The table lists the change in volume per atom and distance to the site's neighbours of 14 point defects in crystals that contain oxygen. All values were calculated with CHGNet 0.3.0+D3(BJ) in the chgnet package.

```json
[
  {"crystal": "BaAl2O4", "crystal structure": "P6_322", "defect": "Cd-doped, cell of 42 atoms", "change in volume (%)": 2.95, "mean distance to neighbours (Å)": 2.121},
  {"crystal": "MgZnO2", "crystal structure": "Pmn2_1", "defect": "6.25% N, +1% biaxial strain in the (001) plane", "change in volume (%)": 0.28, "mean distance to neighbours (Å)": 1.981},
  {"crystal": "Ga2In2GeO8", "crystal structure": "Cm", "defect": "Al-doped, cell of 26 atoms", "change in volume (%)": -1.81, "mean distance to neighbours (Å)": 1.947},
  {"crystal": "Si3GeO8", "crystal structure": "Cmmm", "defect": "Al-doped, cell of 24 atoms", "change in volume (%)": 1.90, "mean distance to neighbours (Å)": 1.873},
  {"crystal": "ScAl2InO6", "crystal structure": "R3", "defect": "Mo-doped, cell of 40 atoms", "change in volume (%)": 0.51, "mean distance to neighbours (Å)": 2.166},
  {"crystal": "ZrGeO4", "crystal structure": "I-4m2", "defect": "Sc-doped, cell of 30 atoms", "change in volume (%)": -0.99, "mean distance to neighbours (Å)": 2.083},
  {"crystal": "ZnAlGaO4", "crystal structure": "R3m", "defect": "6.25% N", "change in volume (%)": 1.19, "mean distance to neighbours (Å)": 1.842},
  {"crystal": "AlGaO3", "crystal structure": "R32", "defect": "Hg-doped, cell of 40 atoms", "change in volume (%)": 3.96, "mean distance to neighbours (Å)": 2.256},
  {"crystal": "BaSrTi2O6", "crystal structure": "Pmm2", "defect": "Hf-doped, cell of 40 atoms", "change in volume (%)": 1.88, "mean distance to neighbours (Å)": 2.064},
  {"crystal": "ScAlO3", "crystal structure": "Pnma", "defect": "8.33% As", "change in volume (%)": 23.74, "mean distance to neighbours (Å)": 2.645},
  {"crystal": "MgZnGe2O6", "crystal structure": "R3", "defect": "Ga-doped, cell of 40 atoms", "change in volume (%)": -0.15, "mean distance to neighbours (Å)": 1.947},
  {"crystal": "Y2O3", "crystal structure": "P-3m1", "defect": "11.1% N", "change in volume (%)": 0.60, "mean distance to neighbours (Å)": 2.554},
  {"crystal": "TiSiO4", "crystal structure": "F-43m", "defect": "12.5% Al", "change in volume (%)": 1.46, "mean distance to neighbours (Å)": 1.734},
  {"crystal": "Zr2HfTiO8", "crystal structure": "I-42m", "defect": "V-doped, cell of 60 atoms", "change in volume (%)": -0.58, "mean distance to neighbours (Å)": 2.168}
]
```

The change in volume per atom and the distance to the site's neighbours show no clear relation in this table. Split the table into the 3 crystals that contain zinc and the rest. The mean distance to the site's neighbours is 1.923 Å for the first group and 2.146 Å for the second.